Calculated elastic constant C44, transverse speed of sound and band gap of crystals of space group Fm-3m that contain oxygen

We calculated the elastic constant C44, transverse speed of sound and band gap of 7 crystals of space group Fm-3m that contain oxygen using r2SCAN as implemented in VASP. The table below collects the values.

```
crystal,C44 (GPa),transverse speed of sound (km/s),band gap (eV)
Ba2YNbO6,72,3.75,3.52
Sr2FeBiO6,77,3.40,0.00
Ba2MnMoO6,79,3.28,0.26
Ba2WMoO6,80,3.40,0.00
Ba2NiWO6,92,3.03,2.48
NbAlPb2O6,116,3.38,2.94
SrGe2PbO6,159,4.01,0.44
```

The elastic constants C44 did not follow the band gaps in any evident way.